The minimum direct gap, ionisation energy and electron affinity of films that contain zinc

For 11 films that contain zinc, the minimum direct gap, ionisation energy and electron affinity were calculated with r2SCAN using VASP 6.6.1, and the results are given in the following table. Relaxation of the crystal structures had been carried out beforehand with PBEsol.

```
crystal            crystal structure                    film  minimum direct gap (eV)  ionisation energy (eV)  electron affinity (eV)
SrZn2Sb2(11-20)                P-3m1                   4.5 Å                    1.749                     4.4                   2.930
Zn3CdO4(11-20)                  P3m1                   8.2 Å                    1.338                     6.1                   4.726
Mg3Zn2O5(001)                   Immm                   7.5 Å                    1.436                     4.2                   2.785
Zn6Te5Se(100)                     C2                  19.1 Å                    2.002                     5.4                   3.437
K4ZnAs2(11-20)                  R-3m                   8.5 Å                    0.596                     2.9                   2.334
ZnHgS2(11-20)                      –   8 Å, S at the surface                    1.780                     6.1                   4.313
ZnSe(110)                zinc blende                  12.0 Å                    2.313                     6.0                   3.637
CsKZn2P2(11-20)                    –  8 Å, Cs at the surface                    1.643                     3.1                   1.464
MgZnSeS(11-20)                   R3m                  10.0 Å                    2.883                     6.2                   3.269
Zn3Cd2SeS4(11-20)                R3m                   7.9 Å                    2.391                     6.2                   3.814
Zn2CdHgS4(010)                    Cm                   9.9 Å                    2.030                     6.1                   4.067
```

On the whole, where the minimum direct gap was larger, the ionisation energy was higher too. This tendency did not hold for SrZn2Sb2(11-20) and Zn3CdO4(11-20). Although SrZn2Sb2(11-20) had the larger minimum direct gap (1.749 eV against 1.338 eV), its ionisation energy of 4.4 eV was lower than the 6.1 eV of Zn3CdO4(11-20). Another such case was found for ZnSe(110) and ZnHgS2(11-20). Of the two, ZnSe(110) had the larger minimum direct gap, at 2.313 eV compared with 1.780 eV for ZnHgS2(11-20), but its ionisation energy was lower, at 6.0 eV against 6.1 eV. The largest minimum direct gap in the table was that of MgZnSeS(11-20) (2.883 eV), and the smallest was that of K4ZnAs2(11-20) (0.596 eV). Splitting the table gave a mean minimum direct gap of 2.397 eV for the 4 crystals that contain selenium and of 1.510 eV for the others. The ionisation energy of SrZn2Sb2(11-20) was 4.4 eV and that of ZnHgS2(11-20) was 6.1 eV, a clear difference, while their minimum direct gap was nearly equal at 1.749 eV and 1.780 eV.